The table below lists the Debye temperature and bulk modulus of 11 crystals that contain cadmium, all calculated with PET-OMat-S in UPET.

```
crystal     structure  elastic Debye temperature (K)  bulk modulus (GPa)
Cd2TeSe          P3m1                         165.78               38.64
Sr3CdFe2O6       C2/m                         396.32               86.90
CaCdO2          P-3m1                         330.23               91.79
Cd2Sn2AsP3         C2                         266.43               52.20
MnCdAsCl          R3m                         152.35               32.37
Cd2TeSe           R3m                         166.23               39.32
Mg2ZnCd2Ni       F222                         236.98               61.95
MgZnCd2Se4        I-4                         217.71               46.73
Cd2Cu3AgI8         C2                         122.47               15.30
ZnCdSe2        Pmc2_1                         215.89               49.56
Cd3HgSe4        P-43m                         169.44               43.52
```

- The highest Debye temperature in the table belongs to Sr3CdFe2O6, at 396.32 K, and the lowest Debye temperature to Cd2Cu3AgI8, at 122.47 K.
- A higher bulk modulus generally goes with a higher Debye temperature here, although individual crystals may not follow it.
- CaCdO2 and Sr3CdFe2O6 do not fit the pattern. The bulk modulus of CaCdO2, 91.79 GPa, is higher than that of Sr3CdFe2O6, 86.90 GPa, but its Debye temperature is lower: 330.23 K versus 396.32 K.